## Computed band gap and maximum atomic spin moment for crystals that contain oxygen

Below are TASK values of band gap and maximum atomic spin moment for 6 crystals that contain oxygen, all calculated with GPAW 26.7.0. Lattice parameters and atomic positions were fixed at the values from an r2SCAN relaxation.

| crystal | structure | band gap (eV) | max. spin moment of an atom (μB) |
|---|---|---|---|
| CaMnO2 | P4/mmm | 1.497 | 4.561 |
| MnSnO3 | R-3 | 1.890 | 4.551 |
| BaMnO3 | P6_3/mmc | 1.739 | 3.056 |
| SrMnO3 | P6_3/mmc | 1.683 | 3.040 |
| NiCO3 | R-3c | 2.676 | 1.738 |
| NiSnO3 | R-3 | 2.186 | 1.738 |

A larger band gap mostly goes with a smaller maximum atomic spin moment, though not in every case. Compared with SrMnO3, MnSnO3 has a larger band gap (1.890 eV versus 1.683 eV) and yet a larger maximum atomic spin moment (4.551 μB versus 3.040 μB).